**Maximum gap near the Fermi level and change in volume per atom for a set of point defects in crystals that contain selenium**

The table below lists the maximum gap near the Fermi level and change in volume per atom of 10 point defects in crystals that contain selenium, calculated with r2SCAN in VASP.

```
crystal     crystal structure                      defect  max. gap near the Fermi level (eV)  change in volume (%)
Mg2SeS                  P-4m2   I-doped, cell of 32 atoms                                 3.2                   2.2
Mg2TeSe                Pmn2_1  As-doped, cell of 32 atoms                                 1.9                  −1.4
SrCuSeF                P4/nmm   S-doped, cell of 32 atoms                                 1.8                  −0.9
LiYSe2                   R-3m                    14.3% Zr                                 1.8                  −2.1
MgCd3Se2S2               Cmm2  Cu-doped, cell of 32 atoms                                 1.4                  −1.5
NaInSe2                  R-3m  Si-doped, cell of 28 atoms                                 1.2                  −1.7
In2CdSe4                P-42m   P-doped, cell of 28 atoms                                 1.0                   0.1
Zn3TeSeS                 P3m1  Br-doped, cell of 36 atoms                                 0.9                   1.9
Pb7SeS6                  R-3m                    5.56% Br                                 0.7                   1.3
Cd2TeSe                   R3m                     14.3% P                                 0.7                  −2.5
```

The values of change in volume per atom show no clear dependence on maximum gap near the Fermi level here. In terms of change in volume per atom, I-doped Mg2SeS comes out on top with 2.2 %, and Cd2TeSe with 14.3% P at the bottom with −2.5 %.